### Calculated density of states near the Fermi level, defect formation energy, outward shift of the neighbours and maximum shift of a host atom of point defects in crystals that contain aluminium

For 8 point defects in crystals that contain aluminium, the density of states near the Fermi level, defect formation energy, outward shift of the neighbours and maximum shift of a host atom below were calculated with PBE using VASP 6.6.1.

| crystal | crystal structure | defect | DOS within 0.4 eV of the Fermi level (states/eV per atom) | defect formation energy (eV) | mean outward shift of neighbours (Å) | max. shift of a host atom (Å) |
|---|---|---|---|---|---|---|
| AlGaAsN | P3m1 | Ga-on-Al antisite (site 1 of 3), cell of 36 atoms | 0.16 | 0.5 | 0.7 | 0.7 |
| Al2Ga2AsN3 | P3m1 | Ga vacancy (next to 1 N), cell of 31 atoms | 0.10 | -2.2 | 0.2 | 0.4 |
| HfNbAlC | P-3m1 | Hf vacancy, cell of 31 atoms | 0.49 | 5.7 | 0.1 | 0.1 |
| Al4NiRhRu2 | R-3m | Rh-on-Ru antisite, cell of 32 atoms | 0.23 | -0.7 | 0.0 | 0.0 |
| Al3NiRu | I4mm | Al vacancy (next to 2 Al, 4 Ni and 4 Ru), cell of 24 atoms | 0.38 | 3.0 | 0.0 | 0.5 |
| Al5CuWMo | P4/mmm | Al vacancy (next to 6 Al, 2 Cu, 2 Mo and 2 W), cell of 31 atoms | 0.36 | 2.9 | -0.1 | 0.2 |
| AlGa2Sb2P | P3m1 | Al vacancy, cell of 23 atoms | 0.29 | 2.4 | -0.3 | 0.3 |
| CaAl2InAs | P3m1 | Al vacancy (4-fold site), cell of 29 atoms | 0.35 | -0.2 | -0.4 | 0.6 |

Crystals with a higher density of states near the Fermi level mostly have a higher defect formation energy. Against this, the Rh-on-Ru antisite in Al4NiRhRu2 has a higher density of states near the Fermi level than the Ga-on-Al antisite in AlGaAsN (0.23 states/eV per atom against 0.16 states/eV per atom) but a lower defect formation energy (-0.7 eV against 0.5 eV).

The highest density of states near the Fermi level belongs to the Hf vacancy in HfNbAlC (0.49 states/eV per atom), the lowest density of states near the Fermi level to the Ga vacancy in Al2Ga2AsN3 (0.10 states/eV per atom). Crystals that contain gallium (3 in the table) average 0.18 states/eV per atom in density of states near the Fermi level, the remaining ones 0.36 states/eV per atom. All defects are neutral. Their energies are for atoms exchanged with the pure elements.